Listed here are 9 films with (11-20) faces together with their minimum direct gap and electron affinity, each obtained from an HSEsol calculation in the unnamed plane-wave code. Structural relaxation had been done earlier, with r2SCAN.

\begin{tabular}{lrrrr}
\hline
crystal & crystal structure & film & minimum direct gap (eV) & electron affinity (eV) \\
\hline
Cs2O(11-20) & R-3m & 4.1 Å & 1.7 & 0.919 \\
Y2GaInN4(11-20) & R-3m & 8.4 Å & 1.7 & 2.604 \\
Si3Sn(11-20) & P3m1 & 8.0 Å, H-capped & 2.5 & 3.023 \\
HgZnTe2(11-20) & R3m & 8.9 Å & 1.8 & 3.814 \\
Ga2BSbAs2(11-20) & P3m1 & 7.8 Å & 1.6 & 4.049 \\
Ga4SbAsP2(11-20) & R3m & 10.2 Å & 1.4 & 4.086 \\
In4CdSb4S(11-20) & R3m & 6.8 Å & 1.1 & 4.218 \\
AlInBiAs(11-20) & R3m & 20.1 Å & 0.6 & 4.233 \\
In5Sb2AsP2(11-20) & R3m & 6.5 Å & 1.1 & 4.364 \\
\hline
\end{tabular}

Where the electron affinity is larger, the minimum direct gap is mostly smaller. For Si3Sn(11-20) (electron affinity 3.023 eV, minimum direct gap 2.5 eV) and Cs2O(11-20) (electron affinity 0.919 eV, minimum direct gap 1.7 eV), the tendency fails: the larger electron affinity belongs to Si3Sn(11-20), yet its minimum direct gap is larger. Among these crystals, In5Sb2AsP2(11-20) has the largest electron affinity, at 4.364 eV, and Cs2O(11-20) the smallest, at 0.919 eV. The 4 crystals that contain arsenic have a mean electron affinity of 4.183 eV, and the others one of 2.916 eV.